Table below has 8 crystals of space group P1. Columns: effective hole mass, shear modulus and longitudinal speed of sound. All values calculated with PBE in the unnamed plane-wave code.

```
crystal       hole mass (mₑ)  shear modulus (GPa)  longitudinal speed of sound (km/s)
Al3GaIn2N6             0.521                   92                               7.436
Zn4SiGe3N8             1.171                   78                               6.938
Si14Ge4SnC             0.212                   60                               7.019
Al5InSbAs3P2           0.270                   36                               5.499
Al2In4As5P             0.075                   31                               4.527
NbVZnCdO7              2.522                   28                               5.037
Ga2TeS2                0.946                   16                               3.455
Ga4Te5S                0.671                   15                               2.863
```

No clear link between effective hole mass and shear modulus in this table. Of these crystals, 3 contain indium. Their effective hole masses average 0.289 mₑ, against 1.104 mₑ for the others.